For this table we calculated the shear modulus, longitudinal speed of sound and density of 17 crystals of space group Pmm2, using MACE-MPA-0 as implemented in MACE.

```
crystal     shear modulus (GPa)  longitudinal speed of sound (km/s)  density (g/cm³)
Mg3CdTe3Se                 12.7                               3.611              4.1
ZrTiPb2O6                  24.0                               3.614              7.3
AlGa2InSb4                 23.0                               3.902              5.1
ScHf2Nb                    36.7                               4.090              9.6
NiIrSiGe                   37.7                               4.281             10.8
MgZn3Se4                   22.9                               4.302              4.5
Re3Mo                      45.3                               4.378             17.7
Be3CdTe3Se                 31.7                               4.527              5.1
Ti2PdPt                    39.8                               4.568             10.6
Al3Ga3As5N                 30.4                               5.072              4.4
ScTaAlGa                   63.5                               5.151              7.8
Pt2WMo                    135.9                               5.200             18.2
MnCoNi5Os                 103.3                               5.699             10.6
Ti2TaCo8Ni                 98.5                               5.994              9.4
TaNbC2                     87.6                               6.409             10.5
KLaSn2O6                   82.0                               6.464              6.1
Ba2SrZr3O9                 78.7                               6.644              5.7
```

Among the crystals in the table, Ba2SrZr3O9 has the highest longitudinal speed of sound at 6.644 km/s, and Mg3CdTe3Se has the lowest at 3.611 km/s. Crystals with a higher shear modulus tend to have a higher longitudinal speed of sound as well, though not in every case.

One exception is Pt2WMo. Its shear modulus is higher than that of Ba2SrZr3O9 (135.9 GPa against 78.7 GPa), yet its longitudinal speed of sound is lower (5.200 km/s against 6.644 km/s). The 3 crystals that contain tantalum have a mean longitudinal speed of sound of 5.851 km/s. The others average 4.739 km/s.